# Density, mean nearest-neighbour distance and formation energy for a set of crystals that contain indium

We calculated the density, mean nearest-neighbour distance and formation energy for 16 crystals that contain indium using PBE in VASP, and the results are gathered in the table. Keep in mind that the mean atomic mass is simply worked out from the formula and is not an output of the calculations.

| crystal | mean atomic mass (u) | density (g/cm³) | mean nearest-neighbour distance (Å) | formation energy (eV/atom) |
|---|---|---|---|---|
| In2AgSn2Sb (P-6m2) | 116.11 | 7.344 | 3.06 | 0.092 |
| In3Sn (I4/mmm) | 115.79 | 6.938 | 3.39 | 0.014 |
| Lu2Ga3In3 (Pmm2) | 112.95 | 8.611 | 3.03 | -0.374 |
| InAg (P4/mmm) | 111.34 | 8.681 | 3.09 | 0.019 |
| In5Sb3P2 (I-4m2) | 100.13 | 5.162 | 2.72 | -0.121 |
| In2SbN (P-4m2) | 91.35 | 6.121 | 2.41 | 0.286 |
| AlGaIn2Sb2As2 (P1) | 89.96 | 5.026 | 2.60 | -0.188 |
| In8As3N5 (Pm) | 75.84 | 6.218 | 2.28 | 0.127 |
| AlGa3In2As5P (P1) | 72.61 | 4.826 | 2.49 | -0.330 |
| YInPdO4 (I4mm) | 53.45 | 6.889 | 2.14 | -1.753 |
| Na5In3O4 (Cmmm) | 43.62 | 4.073 | 2.28 | -0.934 |
| YInGe2O7 (C2) | 41.91 | 5.011 | 1.85 | -2.125 |
| Al3Ga3In2N8 (Pm) | 39.49 | 5.310 | 1.95 | -0.603 |
| InBN2 (R-3m) | 38.41 | 6.992 | 2.01 | 0.932 |
| ScAlInN3 (Cc) | 38.13 | 4.683 | 1.99 | -0.945 |
| Na7InO4 (Cmmm) | 28.31 | 2.634 | 2.32 | -1.006 |

The highest density in the table belongs to InAg, at 8.681 g/cm³. At the other end, Na7InO4 has the lowest density, at 2.634 g/cm³. Crystals with a higher mean atomic mass tend to have a higher density as well, though the trend has exceptions. The trend does not hold for AlGaIn2Sb2As2 compared with InBN2. Although AlGaIn2Sb2As2 has the higher mean atomic mass, 89.96 u against 38.41 u, its density of 5.026 g/cm³ is lower than the 6.992 g/cm³ of InBN2. Although the atoms of AlGaIn2Sb2As2 are heavier than those of InBN2, each takes more room (29.7 Å³ against 9.1 Å³). As density is mean atomic mass divided by volume per atom, this makes AlGaIn2Sb2As2 the less dense one. The 4 crystals that contain oxygen have a mean density of 4.652 g/cm³. The others average 6.326 g/cm³.

A word of caution: whether all of these crystals can be made is not something these calculations show. Some of them have never left the paper.